### A computational survey of shear modulus and transverse speed of sound in crystals of space group Pc

This table collects MACE-MPA-0 results for the shear modulus and transverse speed of sound of 16 crystals of space group Pc. I performed the calculations with MACE 0.3.16.

| crystal | shear modulus (GPa) | transverse speed of sound (km/s) |
|---|---|---|
| YTaSiGe | 71.3 | 2.93 |
| HfWO4 | 64.6 | 2.53 |
| HfVS4 | 26.7 | 2.22 |
| Fe2SbAsS2 | 89.5 | 3.66 |
| SnSiO4 | 28.1 | 2.80 |
| TiNbO4 | 70.5 | 3.58 |
| Li2GeSnN2O2 | 44.9 | 3.19 |
| InAgTeSe | 11.7 | 1.45 |
| PdPtSiGe | 50.6 | 2.19 |
| GaInAsN | 26.4 | 2.12 |
| ZrVS4 | 29.1 | 2.66 |
| HfTiS4 | 36.3 | 2.62 |
| ZrGeO4 | 71.7 | 3.54 |
| Zn2SiGeP4 | 39.9 | 3.30 |
| HfTiSe4 | 25.2 | 1.91 |
| Zn2SiGeAs4 | 29.6 | 2.49 |

Of all entries, Fe2SbAsS2 has the highest transverse speed of sound (3.66 km/s) and InAgTeSe the lowest (1.45 km/s). A higher shear modulus mostly goes along with a higher transverse speed of sound in this set. An exception is found for PdPtSiGe and SnSiO4: the shear modulus of PdPtSiGe is higher (50.6 GPa against 28.1 GPa), yet its transverse speed of sound is lower (2.19 km/s against 2.80 km/s). The tendency fails as well for HfWO4 against Zn2SiGeP4: the shear modulus is higher for HfWO4 (64.6 GPa vs. 39.9 GPa), but the transverse speed of sound of HfWO4 is lower (2.53 km/s vs. 3.30 km/s). I find a mean transverse speed of sound of 3.13 km/s for the 5 crystals that contain oxygen, and of 2.50 km/s for all others. Calculations of this type leave open whether each crystal can be made. Several of them are known only on paper.